Here you will find 9 films that contain gallium with their band gap, electron affinity and ionisation energy, each value calculated using HSE06 as implemented in VASP. The crystal structures were relaxed beforehand with r2SCAN, a different method from the one used for the values here.

```
crystal	crystal structure	film	band gap (eV)	electron affinity (eV)	ionisation energy (eV)
Ga2InSbAs2(100)	Imm2	4.2 Å	2.00	3.44	5.4
AlGa2Sb2As(11-20)	P3m1	8.5 Å	1.43	3.77	5.2
Al3Ga2Sb5(11-20)	R3m	8.7 Å	1.31	3.83	5.1
GaInP2(11-20)	P3m1	6.0 Å	1.79	4.15	5.9
GaIn4Sb3As2(010)	Cm	6.7 Å	0.84	4.26	5.1
GaIn3Sb2As2(010)	Cm	6.6 Å	0.84	4.30	5.1
Al2GaInSb4(010)	Cm	6.6 Å	0.64	4.54	5.2
Al3Ga2As5(11-20)	R3m	6.0 Å	0.94	4.74	5.7
GaTlSe2(100)	I4/mcm	15.9 Å	1.28	4.97	6.3
```

At 2.00 eV, Ga2InSbAs2(100) tops the table in band gap, while Al2GaInSb4(010) sits at the bottom with 0.64 eV. Crystals with a larger band gap tend to have a smaller electron affinity, though the trend has exceptions. Compare GaTlSe2(100) with GaIn4Sb3As2(010). The band gap is 1.28 eV for GaTlSe2(100) and 0.84 eV for GaIn4Sb3As2(010), so GaTlSe2(100) has the larger band gap. Even so, its electron affinity is larger: 4.97 eV against 4.26 eV.